# Formation energy, density of states near the Fermi level, mean nearest-neighbour distance and density calculated for crystals of space group I4/mmm

Listed below are 8 crystals of space group I4/mmm together with their formation energy, density of states near the Fermi level, mean nearest-neighbour distance and density. Each value comes from a calculation with AM05 in SIESTA.

\begin{tabular}{lrrrr}
\hline
crystal & formation energy (eV/atom) & DOS within 0.2 eV of the Fermi level (states/eV per atom) & mean nearest-neighbour distance (Å) & density (g/cm³) \\
\hline
La2Bi & -0.7502 & 1.338 & 3.35 & 8.04 \\
Bi4As & 0.1265 & 0.631 & 3.25 & 10.64 \\
Pb4As & 0.0348 & 0.495 & 3.24 & 10.45 \\
WSi2 & -0.4980 & 0.083 & 2.60 & 9.98 \\
InNi3 & -0.0162 & 1.334 & 2.57 & 9.71 \\
LaNi2Ge2 & -0.6868 & 0.799 & 2.54 & 7.89 \\
Nb2Se5 & -0.2520 & 0.522 & 2.44 & 3.51 \\
Nb2S5 & -0.5464 & 0.444 & 2.31 & 2.44 \\
\hline
\end{tabular}

At the upper end of the mean nearest-neighbour distance values is La2Bi, with 3.35 Å. At the lower end is Nb2S5, with 2.31 Å. In most cases, a higher density goes together with a larger mean nearest-neighbour distance. Compare Pb4As and La2Bi: the density is higher for Pb4As (10.45 g/cm³ as opposed to 8.04 g/cm³), yet the mean nearest-neighbour distance of Pb4As is smaller, at 3.24 Å against 3.35 Å. Although La2Bi and LaNi2Ge2 share almost the same density (8.04 g/cm³ against 7.89 g/cm³), the mean nearest-neighbour distance of La2Bi is 3.35 Å and that of LaNi2Ge2 is 2.54 Å.